Films that contain silicon, calculated ionisation energy and minimum direct gap

Given below: ionisation energy and minimum direct gap of 6 films that contain silicon. All values were calculated with LDA, using VASP 6.6.1. The crystal structures were relaxed beforehand with r2SCAN.

| crystal | crystal structure | film | ionisation energy (eV) | minimum direct gap (eV) |
|---|---|---|---|---|
| GeSiC2(100) | P-4m2 | 4.7 Å, H-capped | 5.1 | 2.79 |
| MgSiN2(11-20) | R-3m | 8.5 Å | 5.0 | 2.45 |
| TiSiC2(11-20) | P3m1 | 9.7 Å | 4.5 | 0.90 |
| Y2Si2O7(010) | P2_1/c | 10.8 Å | 6.7 | 4.01 |
| SiO2(100) | rutile | 8.4 Å | 8.9 | 4.71 |
| SiGe2(101) | I4_1/amd | 11.6 Å, H-capped | 4.5 | 0.97 |

Crystals with a larger minimum direct gap mostly have a higher ionisation energy as well.